# Density of states near the Fermi level and work function of films that contain carbon

Listed below are the density of states near the Fermi level and work function of 7 films that contain carbon, as calculated with BLYP in SIESTA 5.4.2. The atomic positions and cell shapes were relaxed with PBE first.

| crystal | crystal structure | film | DOS within 0.2 eV of the Fermi level (states/eV per atom) | work function (eV) |
|---|---|---|---|---|
| NbWCN(11-20) | P3m1 | 4.4 Å | 0.8 | 3.46 |
| Mo2C(010) | Pbcn | 9.1 Å | 0.7 | 3.51 |
| Nb2CS(010) | Imm2 | 9.5 Å | 0.6 | 3.84 |
| NbVC2(10-10) | R-3m | 3.5 Å | 0.6 | 3.47 |
| Mo5P4C(10-10) | – | 14 Å, C at the surface | 0.6 | 3.74 |
| TaVC2(11-20) | R-3m | 9.2 Å | 0.5 | 3.59 |
| HfTaC2(110) | P4/mmm | 6.8 Å | 0.3 | 2.82 |

NbWCN(11-20) has the highest density of states near the Fermi level of all entries (0.8 states/eV per atom), while HfTaC2(110) has the lowest (0.3 states/eV per atom). There is no clear connection between the work function and the density of states near the Fermi level of these crystals. Splitting the table helps here: the 3 crystals that contain niobium have an average density of states near the Fermi level of 0.7 states/eV per atom, the other crystals one of 0.5 states/eV per atom.